The table lists the change in volume per atom and distance to the site's neighbours of 7 point defects in crystals that contain zirconium, calculated at the rev-vdW-DF2 level with VASP.

```
crystal     crystal structure                                                                defect  change in volume (%)  mean distance to neighbours (Å)
ZrHfTe2Se2              P-3m1                                            Nb-doped, cell of 24 atoms                -1.847                             2.83
ZrSe2               CdI2 type                                            Cu-doped, cell of 27 atoms                -1.619                             2.62
ZrHfSe4                 P-3m1  Mo-doped, +1.5% biaxial strain in the (0001) plane, cell of 24 atoms                -0.868                             2.62
ZrCl3                P6_3/mcm                    16.7% Hf, +1.6% biaxial strain in the (0001) plane                -0.402                             2.51
ZrHf4Se10               P-3m1                                                              3.33% Sb                -0.309                             2.89
ZrTaTe4                 P-3m1                                            Cr-doped, cell of 24 atoms                -0.013                             2.75
ZrPtSe3S                 P3m1                                             I-doped, cell of 24 atoms                 3.292                             2.73
```

The largest change in volume per atom in the table, 3.292 %, belongs to I-doped ZrPtSe3S, and the smallest, -1.847 %, to Nb-doped ZrHfTe2Se2. The change in volume per atom and the distance to the site's neighbours do not appear to be correlated in any systematic way for these crystals.